Films with (001) faces and their calculated mean nearest-neighbour distance and work function

This table reports calculated mean nearest-neighbour distance and work function for 13 films with (001) faces. The calculations were made with r2SCAN in the unnamed plane-wave code.

```
crystal       crystal structure                     film  mean nearest-neighbour distance (Å)  work function (eV)
Si2C(001)                 Fd-3m                   10.1 Å                               1.9815                4.43
Nb4O5(001)             P4_2/nmc                    7.2 Å                               2.0453                4.14
Sr2CuO3(001)               Immm                   19.0 Å                               2.1339                1.98
Ni3Se4(001)                C2/m                    5.3 Å                               2.2245                5.41
NiGe(001)                     –  12 Å, Ge at the surface                               2.3328                4.54
GaPt(001)                 P2_13                    5.0 Å                               2.4991                4.86
PtSbAs(001)               P2_13                   15.6 Å                               2.5325                5.06
SrSi2(001)               P4_132                    4.9 Å                               2.6096                3.31
Y4AlNi3(001)                  –  11 Å, Al at the surface                               2.6346                3.48
TiW(001)                 P2_1/m                   15.4 Å                               2.6478                3.41
Pd(001)                     fcc                   13.7 Å                               2.7526                5.11
YP(001)               rock salt                   14.0 Å                               2.8069                3.99
Ti(001)                     fcc                   14.2 Å                               2.8263                4.03
```

Across this set, the mean nearest-neighbour distance gives no reliable indication of the work function. The work function ranges from 1.98 eV for Sr2CuO3(001) to 5.41 eV for Ni3Se4(001).